Calculated bulk modulus, density and elastic constant C44 of crystals that contain gallium

Calculations with PET-OMAD-S in UPET gave the bulk modulus, density and elastic constant C44 of 7 crystals that contain gallium. The table below shows the results.

```
crystal     structure  bulk modulus (GPa)  density (g/cm³)  C44 (GPa)
Al2GaP3         I-4m2               81.34            2.946       56.4
Ga4AsP3         P-4m2               74.35            4.475       56.6
GaB2SbP2         P3m1              105.71            4.659       62.8
AlGa2SbAs2       P3m1               57.98            4.917       29.1
Ti3Ga        P6_3/mmc              128.67            5.635       73.4
AlGa5Bi6         P3m1               38.40            7.112       15.0
TaGaNi2       Heusler              197.59           11.873       71.8
```

Crystals with a higher elastic constant C44 mostly have a higher bulk modulus as well. Ga4AsP3 and Al2GaP3 are an exception. Ga4AsP3 has the higher elastic constant C44 (56.6 GPa against 56.4 GPa). Yet its bulk modulus is lower, at 74.35 GPa against 81.34 GPa.

The bulk modulus of TaGaNi2 is 197.59 GPa. This is the highest value in the table. The bulk modulus of AlGa5Bi6 is the lowest, at 38.40 GPa. The 3 crystals that contain aluminium have a mean bulk modulus of 59.24 GPa. The others have a mean of 126.58 GPa.